Below are calculated values of the mean nearest-neighbour distance and ionisation energy for 21 films that contain aluminium. The method is PBE, and the program is VASP 6.6.1.

\begin{tabular}{lrrrr}
\hline
crystal & crystal structure & film & mean nearest-neighbour distance (Å) & ionisation energy (eV) \\
\hline
AlBN2(11-20) & P3m1 & 4.3 Å & 1.579 & 4.869 \\
AlAuO2(11-20) & P6\_3/mmc & 5.9 Å & 1.864 & 5.274 \\
Al4InN5(10-10) & – & 14 Å, In at the surface & 1.906 & 4.657 \\
AlInO3(11-20) & R3c & 7.8 Å & 1.914 & 6.531 \\
Al4C3(10-11) & R-3m & 14.4 Å & 1.966 & 4.282 \\
Sc2Al3GaN6(100) & C2/m & 9.1 Å & 1.974 & 3.841 \\
YSc2AlIn2N6(110) & – & 10 Å, Al at the surface & 2.116 & 4.444 \\
Sc3AlInN5(010) & Imm2 & 6.8 Å & 2.182 & 4.006 \\
AlP(11-20) & wurtzite & 15.5 Å & 2.357 & 5.692 \\
Al2Ga2AsP3(11-20) & R3m & 5.9 Å & 2.373 & 5.473 \\
AlGa2InP4(010) & Cm & 9.9 Å & 2.385 & 5.396 \\
AlGaTlP3(010) & Imm2 & 6.0 Å & 2.422 & 5.151 \\
Al6Sb2AsP3(100) & C2 & 18.4 Å & 2.443 & 5.175 \\
Al2InAs2P(100) & Imm2 & 8.2 Å & 2.447 & 5.300 \\
AlIn2P3(11-20) & P3m1 & 8.2 Å & 2.451 & 5.429 \\
Al3SbAsP(010) & Imm2 & 8.2 Å & 2.454 & 4.940 \\
AlAs(110) & zinc blende & 12.2 Å & 2.463 & 5.323 \\
Al2GaSbAs2(11-20) & P3m1 & 4.2 Å & 2.467 & 5.335 \\
AlGaSbAs(11-20) & R3m & 8.5 Å & 2.529 & 4.896 \\
AlIn2As3(11-20) & P3m1 & 6.4 Å & 2.565 & 5.090 \\
AlGaInSb3(11-20) & P3m1 & 6.7 Å & 2.719 & 4.718 \\
\hline
\end{tabular}

Knowing the mean nearest-neighbour distance of a crystal here says little about its ionisation energy.